The gap between filled and empty levels and maximum atomic spin moment of 8 silicon-doped crystals that contain nitrogen are given in the table. All of them were obtained from calculations with PBEsol in GPAW.

```json
[
  {"crystal": "AlBN2", "crystal structure": "Pmc2_1", "defect": "Si-doped, cell of 32 atoms", "gap between filled and empty levels (eV)": 0.447, "max. spin moment of an atom (μB)": 0.10},
  {"crystal": "NaNO3", "crystal structure": "R-3c", "defect": "Si-doped, cell of 30 atoms", "gap between filled and empty levels (eV)": 0.000, "max. spin moment of an atom (μB)": 0.14},
  {"crystal": "InAlN2", "crystal structure": "P3m1", "defect": "Si-doped, cell of 36 atoms", "gap between filled and empty levels (eV)": 0.000, "max. spin moment of an atom (μB)": 0.17},
  {"crystal": "ZnGeN2", "crystal structure": "Pna2_1", "defect": "Si-doped, cell of 32 atoms", "gap between filled and empty levels (eV)": 0.293, "max. spin moment of an atom (μB)": 0.19},
  {"crystal": "BN", "crystal structure": "Cmc2_1", "defect": "Si-doped, +1.6% biaxial strain in the (11-20) plane, cell of 32 atoms", "gap between filled and empty levels (eV)": 0.000, "max. spin moment of an atom (μB)": 0.20},
  {"crystal": "ScAl5N6", "crystal structure": "Cm", "defect": "Si-doped, cell of 36 atoms", "gap between filled and empty levels (eV)": 0.000, "max. spin moment of an atom (μB)": 0.20},
  {"crystal": "ZnH8Br2N4", "crystal structure": "C2/m", "defect": "Si-doped, cell of 30 atoms", "gap between filled and empty levels (eV)": 0.321, "max. spin moment of an atom (μB)": 0.20},
  {"crystal": "AlB5N6", "crystal structure": "R3", "defect": "Si-doped, cell of 48 atoms", "gap between filled and empty levels (eV)": 0.571, "max. spin moment of an atom (μB)": 0.23}
]
```

Averaged over the 3 crystals that contain boron, the gap between filled and empty levels is 0.339 eV. For the remaining crystals the mean is 0.123 eV. The maximum atomic spin moment does not follow the gap between filled and empty levels in any obvious way in this set.